**Table of band gaps for crystals that contain barium**

The table lists the band gaps of 8 crystals that contain barium, calculated with LDA in FLEUR MaX-R8.1. Structural relaxation was done separately, with PBE, prior to these calculations. The mean atomic mass is not a calculated result. It follows from the chemical formula.

<table>
<tr><th>crystal</th><th>mean atomic mass (u)</th><th>band gap (eV)</th></tr>
<tr><td>BaZrIr6Si4 (P6/mmm)</td><td>124.52</td><td>0.0</td></tr>
<tr><td>BaSrZr2Te6 (P-6m2)</td><td>117.30</td><td>0.0</td></tr>
<tr><td>BaAg2Se2 (I4/mmm)</td><td>102.20</td><td>0.4</td></tr>
<tr><td>BaCu (CsCl type)</td><td>100.44</td><td>0.0</td></tr>
<tr><td>BaS (rock salt)</td><td>84.70</td><td>2.0</td></tr>
<tr><td>BaSeS (Cc)</td><td>82.79</td><td>1.0</td></tr>
<tr><td>BaO (NiAs type)</td><td>76.66</td><td>2.4</td></tr>
<tr><td>Ba2ZrSnO6 (P4/mmm)</td><td>58.06</td><td>1.8</td></tr>
</table>

As a rule, the band gap is smaller for the crystals whose mean atomic mass is higher. The tendency does not hold for BaAg2Se2 and BaCu. Although BaAg2Se2 has the higher mean atomic mass, 102.20 u against 100.44 u, its band gap of 0.4 eV is larger than the 0.0 eV of BaCu.

These calculations do not show whether all of these crystals can be made. Some exist only on paper.